The density of states near the Fermi level, mean nearest-neighbour distance and band gap of crystals that contain oxygen

Using PBEsol in VASP, we calculated the density of states near the Fermi level, mean nearest-neighbour distance and band gap of 8 crystals that contain oxygen, and the results are collected in the table below. Unlike the other columns, the mean atomic mass was not calculated but simply read off the chemical formula.

```
crystal    structure  DOS within 0.2 eV of the Fermi level (states/eV per atom)  mean atomic mass (u)  mean nearest-neighbour distance (Å)  band gap (eV)
VO             P-62m                                                       1.05                 33.47                                 1.94           0.00
CoSnO3           R-3                                                       0.75                 45.13                                 2.03           0.00
CoH2O2            Cm                                                       0.51                 18.59                                 1.20           0.00
BiO2          rutile                                                       0.38                 80.33                                 2.22           0.00
Mg2TaFeO6      Fm-3m                                                       0.33                 38.14                                 2.01           0.00
NbWO5           I4mm                                                       0.27                 50.96                                 1.87           0.00
SrCuPbO3        Imm2                                                       0.13                 67.73                                 2.13           0.00
K2ZrWO6       P4/mmm                                                       0.10                 44.93                                 2.13           0.00
```

A higher mean atomic mass tends to go with a larger mean nearest-neighbour distance in this table. The trend is not without exceptions. The mean atomic mass of NbWO5 is higher than that of Mg2TaFeO6, 50.96 u compared with 38.14 u, but the mean nearest-neighbour distance of NbWO5 is smaller: 1.87 Å against 2.01 Å. No crystal in the table has a mean nearest-neighbour distance above that of BiO2, which comes to 2.22 Å, and none falls below that of CoH2O2, at 1.20 Å.